Calculations with PET-MAD-S 1.6 in UPET 0.3.1 gave the density and volume per atom of 16 crystals that contain gold shown in the table. The mean atomic mass listed for each crystal follows directly from its formula.

```
crystal                density (g/cm³)  volume per atom (Å³)  mean atomic mass (u)
K2GaAuCl6 (Fm-3m)                 3.59                  25.8                  55.8
Na4AuBiS4 (C2/m)                  4.25                  24.5                  62.6
Nb2CuAuSi4 (P-4m2)                7.82                  14.8                  69.8
Na4Ag3AuTe2Se2 (Fmm2)             5.98                  23.7                  85.5
Cu5Au (P2/m)                     11.23                  12.7                  85.8
Zr3Au (Pm-3n)                     9.32                  21.0                 117.7
Ag3Au (I4/mmm)                   12.30                  17.6                 130.1
In4Au (Ccce)                      8.87                  24.6                 131.2
CaCdAu2 (Heusler)                10.67                  21.3                 136.6
InAuSn2 (P-3m1)                   8.65                  26.4                 137.3
CuAu2 (P-3m1)                    15.88                  15.9                 152.5
CsRbAu2 (P4/mmm)                  6.99                  36.4                 153.1
InAu (P3m1)                      11.18                  23.1                 155.9
ScAuHg2 (Heusler)                13.41                  19.9                 160.8
Hf2In3Au3 (P-4m2)                13.66                  19.6                 161.5
NaYAu5Ir5 (Cmm2)                 15.25                  18.7                 171.5
```

Crystals with a larger volume per atom tend to have a lower density. InAu departs from the tendency relative to Nb2CuAuSi4: volume per atom 23.1 Å³ against 14.8 Å³, density 11.18 g/cm³ against 7.82 g/cm³. Its density is thus higher although its volume per atom is larger. Density is higher for InAu than for Nb2CuAuSi4. The volume per atom of InAu is larger, so this is due to its heavier atoms: 155.9 u against 69.8 u. A further exception is NaYAu5Ir5, which has the larger volume per atom (18.7 Å³ against 12.7 Å³ for Cu5Au), yet its density is higher than that of Cu5Au (15.25 g/cm³ against 11.23 g/cm³). The higher density of NaYAu5Ir5 relative to Cu5Au, despite a larger volume per atom, follows from its heavier atoms (171.5 u against 85.8 u on average).